## Crystals that contain indium and their calculated band gaps

For 12 crystals that contain indium, we calculated the band gaps with PBE0@PBE, using GPAW, and collect the results in the following table. The crystal structures used here had been relaxed beforehand with PBE+D3(BJ). Unlike the other columns, the mean atomic mass does not come from the calculations but simply from the formula. These calculations say nothing about whether each crystal can be made. Some of them exist only on paper so far.

\begin{tabular}{lrrr}
\hline
crystal & structure & mean atomic mass (u) & band gap (eV) \\
\hline
In4TeSe2S & Pm & 97 & 1.6 \\
Ga7InTe3Se5 & P3m1 & 86 & 1.5 \\
Ga3InTeSe3 & P3m1 & 86 & 1.7 \\
GaIn3Se3S & Pm & 85 & 1.8 \\
In2SeS & P3m1 & 85 & 1.8 \\
In2SeS & P-3m1 & 85 & 1.9 \\
In2SeS & C2/m & 85 & 1.6 \\
Ga7InSe7S & P3m1 & 74 & 2.1 \\
Ga3InSe2S2 & P3m1 & 68 & 2.4 \\
Ga3InS4 & P3m1 & 57 & 2.8 \\
InB7N8 & Cmm2 & 19 & 4.7 \\
InB7N8 & Amm2 & 19 & 2.5 \\
\hline
\end{tabular}

The band gap is largest for InB7N8 (Cmm2) (4.7 eV) and smallest for Ga7InTe3Se5 (1.5 eV). Looking down the table, one sees that the band gap mostly runs opposite to the mean atomic mass: crystals with a higher mean atomic mass usually have a smaller band gap. In4TeSe2S is an exception to this trend: its mean atomic mass is higher than that of Ga7InTe3Se5 (97 u against 86 u), yet its band gap is larger (1.6 eV against 1.5 eV). For the 9 crystals that contain selenium, the mean band gap comes to 1.8 eV. The other crystals give a mean of 3.3 eV.